## Computed substitution energy, distance to the site's neighbours and maximum gap near the Fermi level of antimony-doped crystals

For 9 antimony-doped crystals, I calculated the substitution energy, distance to the site's neighbours and maximum gap near the Fermi level with r2SCAN+D3(BJ) in the unnamed code, and the results are in the table below.

```
crystal,crystal structure,defect,substitution energy (eV),mean distance to neighbours (Å),max. gap near the Fermi level (eV)
AlN,wurtzite,"Sb-doped, cell of 72 atoms",7.3,2.227,2.5
Zn2PN3,Cmc2_1,"Sb-doped, cell of 36 atoms",6.1,2.302,1.8
GaS,R-3m,"Sb-doped, cell of 52 atoms",2.8,2.555,1.7
CdSiP2,I-42d,"Sb-doped, cell of 32 atoms",2.4,2.561,1.3
Se,P3_121,"Sb-doped, cell of 27 atoms",0.2,2.624,0.4
HfSe2,CdI2 type,"Sb-doped, cell of 27 atoms",4.5,2.738,0.8
Sn4Se7S,P3m1,"Sb-doped, cell of 36 atoms",1.9,2.900,0.2
Bi2Te2S,R-3m,"Sb-doped, cell of 35 atoms",0.4,2.990,0.6
KNaSe,half-Heusler,"Sb-doped, cell of 24 atoms",3.3,3.292,1.5
```

Broadly speaking, a crystal with a larger maximum gap near the Fermi level has a smaller distance to the site's neighbours, but the pattern is not strict. Sb-doped KNaSe and Sb-doped Se go the other way. The maximum gap near the Fermi level is 1.5 eV for Sb-doped KNaSe and 0.4 eV for Sb-doped Se, so larger for Sb-doped KNaSe, but the distance to the site's neighbours of Sb-doped KNaSe is larger, 3.292 Å against 2.624 Å. In terms of distance to the site's neighbours, the range runs from 2.227 Å for Sb-doped AlN up to 3.292 Å for Sb-doped KNaSe. All defects here are neutral. Their energies refer to atoms exchanged with the pure elements.